Calculated outward shift of the neighbours and maximum shift of a host atom of point defects in crystals that contain tungsten

The table below holds 10 point defects in crystals that contain tungsten. Its columns give the outward shift of the neighbours and maximum shift of a host atom. The values come from calculations with PET-OMat-S in UPET.

```
crystal    crystal structure                                                                                              defect  mean outward shift of neighbours (Å)  max. shift of a host atom (Å)
WMo2S6                     –                                                           Mo-on-W antisite, sheet, cell of 36 atoms                                  0.00                          0.005
HfWCN                   P3m1                                                                   C-on-N antisite, cell of 36 atoms                                  0.00                          0.010
TaWN2                   Pmm2                                                                  W-on-Ta antisite, cell of 32 atoms                                 −0.01                          0.015
TiWC2                  P-6m2                                                                  Ti-on-W antisite, cell of 32 atoms                                  0.02                          0.039
Ti3WC2                  Ima2                                                                  Ti-on-W antisite, cell of 24 atoms                                  0.01                          0.045
WMo3N4                 P-3m1                                                  N vacancy (next to 3 Mo and 3 W), cell of 31 atoms                                 −0.02                          0.061
TaCo6W                P4/mmm  W-on-Co antisite (next to 8 Co and 4 W), −3.6% biaxial strain in the (001) plane, cell of 32 atoms                                  0.06                          0.077
WS2                        –                                                            S-on-W antisite, sheet, cell of 36 atoms                                  0.07                          0.084
WSiGe                   I4mm                                                                  Ge-on-W antisite, cell of 27 atoms                                  0.06                          0.089
HfTi5W2C8               C2/m                                                          Ti vacancy (site 3 of 3), cell of 31 atoms                                  0.08                          0.102
```

Crystals with a larger maximum shift of a host atom mostly have a larger outward shift of the neighbours as well. This is a tendency, not a strict rule. Compare the N vacancy in WMo3N4 with the Mo-on-W antisite in WMo2S6. The maximum shift of a host atom of the N vacancy in WMo3N4 is larger, 0.061 Å against 0.005 Å. But the outward shift of the neighbours of the N vacancy in WMo3N4 is smaller, −0.02 Å against 0.00 Å. The range of the outward shift of the neighbours runs from −0.02 Å for the N vacancy in WMo3N4 to 0.08 Å for the Ti vacancy in HfTi5W2C8.